Calculated density, volume per atom and formation energy of crystals that contain gallium

Using PBEsol in GPAW 26.7.0, we obtained the density, volume per atom and formation energy of 9 crystals that contain gallium. The table shows them. Mean atomic masses are taken from the formula alone.

| crystal | structure | density (g/cm³) | mean atomic mass (u) | volume per atom (Å³) | formation energy (eV/atom) |
|---|---|---|---|---|---|
| Al3GaF12 | Im-3m | 3.16 | 24 | 12.448 | -3.2704 |
| Al2GaInS6 | Cm | 3.59 | 43 | 19.950 | -0.8374 |
| GaSnSbS4 | I-4m2 | 4.78 | 63 | 21.750 | -0.3318 |
| GaAs | wurtzite | 5.22 | 72 | 23.013 | -0.2986 |
| Al2GaInSbAs3 | Cm | 4.74 | 73 | 25.616 | -0.2628 |
| Al2GaInSbAs5 | Cm | 4.86 | 73 | 25.099 | -0.1548 |
| AlGaBSb3 | P3m1 | 5.22 | 79 | 25.070 | 0.1930 |
| GaCuTe2 | I-42d | 6.02 | 97 | 26.801 | -0.2519 |
| Ga2InBiSb2 | P3m1 | 6.22 | 118 | 31.464 | -0.0540 |

The mean atomic mass largely follows the formation energy. Crystals with a higher formation energy mostly show a higher mean atomic mass. An exception is Al2GaInSbAs5. Its formation energy of -0.1548 eV/atom is higher than the -0.2519 eV/atom of GaCuTe2. Its mean atomic mass of 73 u is lower than the 97 u of GaCuTe2. The 5 crystals that contain antimony have a mean formation energy of -0.1221 eV/atom. The others have a mean of -1.1646 eV/atom.